Table of bulk modulus, shear modulus, formation energy and lattice parameter b for crystals of space group Immm that contain aluminium

This entry lists 8 crystals of space group Immm that contain aluminium together with their bulk modulus, shear modulus, formation energy and lattice parameter b, which I obtained from PET-MAD-S 1.6 calculations in UPET 0.3.1.

```
crystal	bulk modulus (GPa)	shear modulus (GPa)	formation energy (eV/atom)	b (Å)
Al2Pb	52.32	12.6	0.2599	3.9014
Zn2Al3	67.11	29.5	0.0377	3.9223
Al2CuAg2	95.71	24.2	0.0071	3.9355
Al2Sn	63.14	11.8	0.2204	3.9517
AlRu3	243.95	124.7	-0.1419	4.3298
AlMo3	198.04	103.9	-0.1540	4.4092
Ba3Al2In2	26.67	15.5	-0.4512	5.1089
Ba3Al2Pb2	29.63	19.9	-0.5961	5.2959
```

- In this set the lattice parameter b is smallest for Al2Pb (3.9014 Å) and largest for Ba3Al2Pb2 (5.2959 Å).
- Crystals with a higher formation energy mostly have a smaller lattice parameter b, though not without exceptions.
- Al2Sn does not fit this: its formation energy is higher than that of Zn2Al3 (0.2204 eV/atom against 0.0377 eV/atom), yet its lattice parameter b is larger (3.9517 Å against 3.9223 Å).